Listed below are the minimum direct gap and layer spacing of 8 sheets that contain bismuth, each computed at the PBE+D4 level with VASP.

```
crystal                            form  minimum direct gap (eV)  layer spacing (Å)
BiClO                          2 layers                      3.2             7.4503
BiTeI                          3 layers                      1.0             6.8663
AlBiS3                         2 layers                      0.8             9.4070
Bi2Se2S         turned 180°, Se over Bi                      0.6             9.5354
Bi2Se3    parallel, Se over a deeper Se                      0.5             9.5302
Bi2Te3                         3 layers                      0.5            10.1469
BiSbSe3         turned 180°, Se over Sb                      0.5             9.6180
Bi2Te2Se                       3 layers                      0.4             9.9448
```

Crystals with a larger layer spacing generally had a smaller minimum direct gap, although the trend was not strict. An exception was BiClO, whose layer spacing of 7.4503 Å exceeded the 6.8663 Å of BiTeI, while its minimum direct gap of 3.2 eV was larger than the 1.0 eV of BiTeI.